Crystals of the CdI2 type: calculated c-axis Drude plasma energy, lattice parameter a and basal-plane product of resistivity and mean free path

Below are c-axis Drude plasma energy, lattice parameter a and basal-plane product of resistivity and mean free path of 11 crystals of the CdI2 type. They come from PBEsol calculations run in the unnamed plane-wave code.

| crystal | c-axis Drude plasma energy (eV) | a (Å) | basal-plane product of resistivity and mean free path (×10⁻¹⁶ Ω m²) |
|---|---|---|---|
| CaSi2 | 2.68 | 3.87 | 26.11 |
| SrSi2 | 2.85 | 3.96 | 25.66 |
| Na2F | 0.88 | 3.39 | 19.23 |
| BaSi2 | 3.43 | 4.04 | 18.76 |
| Zr2C | 2.19 | 3.29 | 14.93 |
| NbTe2 | 2.83 | 3.63 | 12.71 |
| Ti2C | 2.49 | 3.03 | 11.67 |
| Ta2B | 4.25 | 3.14 | 7.79 |
| Cu2Rh | 6.22 | 2.61 | 6.83 |
| Cu2Ru | 5.64 | 2.59 | 5.33 |
| RhRu2 | 6.96 | 2.67 | 3.62 |

BaSi2 has the largest lattice parameter a in the table, at 4.04 Å. Cu2Ru has the smallest, at 2.59 Å. The basal-plane product of resistivity and mean free path and the lattice parameter a tend to rise together. The tendency does not hold for CaSi2 and BaSi2. CaSi2 has a larger basal-plane product of resistivity and mean free path (26.11 ×10⁻¹⁶ Ω m² vs. 18.76 ×10⁻¹⁶ Ω m²). Its lattice parameter a is nonetheless smaller (3.87 Å vs. 4.04 Å).